**Calculated elastic constant C11, Poisson's ratio and minimum direct gap of crystals that contain lithium**

The following table gives 7 crystals that contain lithium together with their elastic constant C11, Poisson's ratio and minimum direct gap, as obtained from PBE+D4 calculations run in CP2K 2026.2.

```
crystal         structure  C11 (GPa)  Poisson's ratio  minimum direct gap (eV)
Li2Te        antifluorite       49.3           0.2179                     3.26
BaLiCl3  cubic perovskite       67.9           0.2471                     4.34
Li2Se        antifluorite       70.8           0.1939                     3.49
Li4SeS               R-3m       78.6           0.1848                     3.62
Li2S         antifluorite       89.1           0.1821                     4.40
BaLiH3   cubic perovskite       90.2           0.1015                     2.62
Li2O         antifluorite      208.3           0.1622                     5.39
```

At one end of the range is BaLiCl3, whose Poisson's ratio is highest in the table at 0.2471, and at the other end is BaLiH3, whose Poisson's ratio is lowest, at 0.1015. A higher Poisson's ratio and a lower elastic constant C11 tend to go together in these crystals, even if not every crystal fits the pattern. One exception is worth pointing out: BaLiCl3 has a higher Poisson's ratio than Li2Te (0.2471 against 0.2179), but its elastic constant C11 is higher, 67.9 GPa compared with 49.3 GPa.